PBEsol calculations in VASP supply the minimum optical phonon frequency and bulk modulus for the 7 crystals of the Cu3Au type that contain tin of this table.

```
crystal,min. optical phonon at Γ (cm⁻¹),bulk modulus (GPa)
Pt3Sn,91,231.9
Ni3Sn,146,188.9
Pd3Sn,114,179.6
ThSn3,78,78.3
YSn3,77,65.3
La3Sn,79,48.5
SrSn3,-35,47.7
```

At 231.9 GPa, the bulk modulus of Pt3Sn is the highest in the table. That of SrSn3, at 47.7 GPa, is the lowest. A higher bulk modulus mostly goes with a higher minimum optical phonon frequency. Pt3Sn runs against this: its bulk modulus is higher than that of Ni3Sn (231.9 GPa against 188.9 GPa), yet its minimum optical phonon frequency is lower (91 cm⁻¹ against 146 cm⁻¹).

Imaginary phonon frequencies are listed here as negative numbers. Where one occurs, the structure is not stable in the form considered.